Calculations with PBE+U in VASP provided the lattice parameter a, formation energy and net spin moment per atom of 8 crystals of space group I-42d that contain oxygen, which are summarized in the table below. The mean atomic mass listed in the table is not a calculated result. It follows directly from the chemical formula.

```
crystal     a (Å)  formation energy (eV/atom)  mean atomic mass (u)  net moment per atom (μB)
Cs5FeNi2O6   8.85                      −1.349                  66.7                     0.071
Cs2Mn4O9     5.89                      −1.652                  42.0                     0.800
Rb5FeNi2O6   8.68                      −1.368                  49.8                     0.071
Rb5FeCo2O6   8.73                      −1.497                  49.8                     0.071
Cs5Fe3O6     8.65                      −1.555                  66.3                     0.214
Rb3K2Mn3O6   8.75                      −1.631                  42.5                     1.000
Rb5MnFe2O6   8.81                      −1.555                  49.3                     0.857
K5MnFe2O6    8.60                      −1.597                  32.7                     0.857
```

The formation energy and the net spin moment per atom tend to move in opposite directions: a higher formation energy usually comes with a smaller net spin moment per atom. Not every pair follows the rule. For Rb5MnFe2O6 the formation energy is −1.555 eV/atom and for Cs2Mn4O9 it is −1.652 eV/atom, yet the net spin moment per atom of Rb5MnFe2O6 (0.857 μB) is larger than that of Cs2Mn4O9 (0.800 μB). Averaged over the 4 crystals that contain manganese, the net spin moment per atom is 0.879 μB. For the remaining crystals the average is 0.107 μB.